The table lists the outward shift of the neighbours and maximum shift of a host atom of 7 oxygen vacancies, calculated with SevenNet-l3i5 in SevenNet.

| crystal | crystal structure | defect | mean outward shift of neighbours (Å) | max. shift of a host atom (Å) |
|---|---|---|---|---|
| LaNbO4 | I4_1/a | O vacancy, cell of 23 atoms | 0.001 | 0.191 |
| Si3GeO8 | C2/m | O vacancy (site 1 of 3), cell of 35 atoms | −0.019 | 0.240 |
| TaNbO5 | Pm | O vacancy (site 3 of 5), cell of 27 atoms | 0.138 | 0.244 |
| TeO2 | P4_12_12 | O vacancy, cell of 23 atoms | −0.075 | 0.287 |
| SiO2 | Pna2_1 | O vacancy (site 2 of 2), cell of 23 atoms | −0.299 | 0.566 |
| Ga3InO6 | R3 | O vacancy (site 2 of 2), cell of 39 atoms | −0.071 | 0.579 |
| Sn3PbO8 | Cmmm | O vacancy (site 2 of 3), cell of 23 atoms | −0.080 | 0.695 |

With some exceptions, the crystals with larger maximum shifts of a host atom are those with smaller outward shifts of the neighbours. The tendency does not hold for the O vacancy in TaNbO5 and the O vacancy in LaNbO4. The maximum shift of a host atom of the O vacancy in TaNbO5, 0.244 Å, is larger than that of the O vacancy in LaNbO4, 0.191 Å, but its outward shift of the neighbours, 0.138 Å, is larger than the 0.001 Å of the O vacancy in LaNbO4. No crystal in the table exceeds the maximum shift of a host atom of the O vacancy in Sn3PbO8, which is 0.695 Å, and none falls below that of the O vacancy in LaNbO4, which is 0.191 Å.